This table gives mean nearest-neighbour distance, density and band gap for 8 crystals of space group P-4m2 that contain arsenic. They were computed in ABINIT 10.8.3 at the PBEsol level. Unlike the other columns, the mean atomic mass follows directly from each formula.

```
crystal      mean nearest-neighbour distance (Å)  density (g/cm³)  band gap (eV)  mean atomic mass (u)
Ga3AlAs4                                   2.453             4.89          0.722                    67
GaBAs2                                     2.207             5.38          0.329                    58
LiIn3As2Se2                                2.585             5.07          0.291                    82
In3AgAs2Se2                                2.619             5.67          0.000                    95
GaInAs2                                    2.513             5.47          0.000                    84
Ga2SbAs                                    2.523             5.46          0.000                    84
In3CuAs2Se2                                2.544             5.68          0.000                    89
In3AuAs2Se2                                2.609             6.36          0.000                   106
```

The largest mean nearest-neighbour distance in the table belongs to In3AgAs2Se2, at 2.619 Å, and the smallest to GaBAs2, at 2.207 Å. Crystals with a higher mean atomic mass mostly have a larger mean nearest-neighbour distance as well. Compare GaInAs2 and LiIn3As2Se2: the mean atomic mass is 84 u for GaInAs2 and 82 u for LiIn3As2Se2, while the mean nearest-neighbour distance is 2.513 Å and 2.585 Å. So the crystal with the higher mean atomic mass here has the smaller mean nearest-neighbour distance. Going down the group, the mean nearest-neighbour distance does not move in one direction: In3CuAs2Se2 2.544 Å, In3AgAs2Se2 2.619 Å, In3AuAs2Se2 2.609 Å.